**Crystals that contain calcium, computed effective electron mass and band gap**

The table below lists the effective electron mass and band gap of 11 crystals that contain calcium, calculated with PBEsol in FLEUR MaX-R8.1. The geometries were not relaxed in these calculations but taken from an earlier relaxation with r2SCAN. The mean atomic mass is not a product of the calculations. It is fixed by the chemical formula.

```
crystal,mean atomic mass (u),electron mass (mₑ),band gap (eV)
Ca2TaAlO6 (Fm-3m),38.4,0.74,3.6
Ca3Mg3N4 (C2),24.9,0.16,0.7
CaIn2O4 (spinel),47.7,0.30,2.1
CaMgSe2 (P4/mmm),55.6,0.28,1.3
CaO (rock salt),28.0,0.56,3.6
Ca6Si2SO (C2/m),34.5,0.23,0.6
Ca2NF (P-3m1),28.3,0.35,1.6
CaSe (rock salt),59.5,0.39,2.0
BaCaZrTiO6 (F-43m),41.2,0.59,2.4
CaHgF4 (P4/mmm),52.8,0.49,2.4
SrCa2As2 (P-3m1),63.5,0.66,1.5
```

The effective electron mass ranges from 0.16 mₑ for Ca3Mg3N4 to 0.74 mₑ for Ca2TaAlO6. There is a general tendency for the effective electron mass to be larger in crystals whose band gap is larger. CaIn2O4 and SrCa2As2 run against this tendency. CaIn2O4 has the larger band gap of the two (2.1 eV against 1.5 eV), yet its effective electron mass is smaller (0.30 mₑ against 0.66 mₑ).